I calculated the mean nearest-neighbour distances of 11 crystals that contain boron with PBE. The program used was VASP. The results are collected in the table. The mean atomic mass depends only on the chemical formula. It is therefore not a calculated property.

| crystal | structure | mean nearest-neighbour distance (Å) | mean atomic mass (u) |
|---|---|---|---|
| ZnCuPd2Ir4B4 | P1 | 2.17 | 96.2 |
| CaBHO3 | P2_1/c | 1.42 | 16.6 |
| Al2GaBN4 | Pmm2 | 1.75 | 23.8 |
| B3SbN4 | P-43m | 1.74 | 26.3 |
| Sc3BBi | Pm-3m | 2.54 | 70.9 |
| TaVB4 | Immm | 1.96 | 45.9 |
| W3MoB8 | P3m1 | 1.94 | 61.2 |
| Al5BN6 | P1 | 1.75 | 19.1 |
| Co3Ni5B4 | Amm2 | 2.07 | 42.8 |
| Al2B3Sb5 | I-4m2 | 2.41 | 69.5 |
| Ti2TaB6 | R-3m | 1.97 | 37.9 |

- The mean nearest-neighbour distance ranges from 1.42 Å for CaBHO3 to 2.54 Å for Sc3BBi.
- Crystals with a larger mean nearest-neighbour distance tend to have a higher mean atomic mass as well. This is a general trend and not a strict rule.
- One exception can be seen when Co3Ni5B4 is compared with W3MoB8. Co3Ni5B4 has the larger mean nearest-neighbour distance, 2.07 Å against 1.94 Å. But its mean atomic mass is lower, 42.8 u against 61.2 u.